We calculated the gap between filled and empty levels and maximum atomic spin moment of 14 point defects in crystals that contain oxygen with PBE, using CP2K 2026.2. The results are given in the table. The crystal structures had been relaxed beforehand with PBEsol.

| crystal | crystal structure | defect | gap between filled and empty levels (eV) | max. spin moment of an atom (μB) |
|---|---|---|---|---|
| Ta2O5 | Pbam | N-doped, cell of 28 atoms | 1.36 | 0.801 |
| SnSiO4 | C222_1 | 6.25% P | 1.24 | 0.929 |
| YNbO4 | P2_1 | Nb vacancy, cell of 23 atoms | 1.09 | 0.534 |
| ScAlBi2O6 | R-3 | Sn-doped, cell of 40 atoms | 0.44 | 0.486 |
| Y2TaNbO8 | C2 | far pair of N dopants, cell of 24 atoms | 0.40 | 0.814 |
| SiGeO4 | C222_1 | V-doped, cell of 24 atoms | 0.39 | 0.996 |
| Al2O3 | R-3c | Pb-doped, cell of 40 atoms | 0.34 | 0.504 |
| MgAlInO4 | R3m | Au-doped, cell of 28 atoms | 0.27 | 0.465 |
| ScAlO3 | R32 | Zn-doped, cell of 40 atoms | 0.00 | 0.128 |
| CuRhO2 | R-3m | Cu vacancy, +3% biaxial strain in the (0001) plane, cell of 27 atoms | 0.00 | 0.104 |
| LaYNb2O8 | C2 | Hf-doped, cell of 24 atoms | 0.00 | 0.227 |
| NaTlO2 | R-3m | Cd-doped, cell of 28 atoms | 0.00 | 0.137 |
| GaInO3 | R3c | 25% Zn | 0.00 | 0.176 |
| W3MoO12 | P4 | 4.17% N | 0.00 | 0.695 |

At 0.996 μB, the maximum atomic spin moment of V-doped SiGeO4 is the largest in the set. The maximum atomic spin moment of the Cu vacancy in CuRhO2 is the smallest, at 0.104 μB. The gap between filled and empty levels and the maximum atomic spin moment tend to rise together. Compare Au-doped MgAlInO4 and W3MoO12 with 4.17% N. The gap between filled and empty levels is 0.27 eV for Au-doped MgAlInO4 and 0.00 eV for W3MoO12 with 4.17% N. The maximum atomic spin moment of Au-doped MgAlInO4, 0.465 μB, is nevertheless smaller than that of W3MoO12 with 4.17% N, 0.695 μB.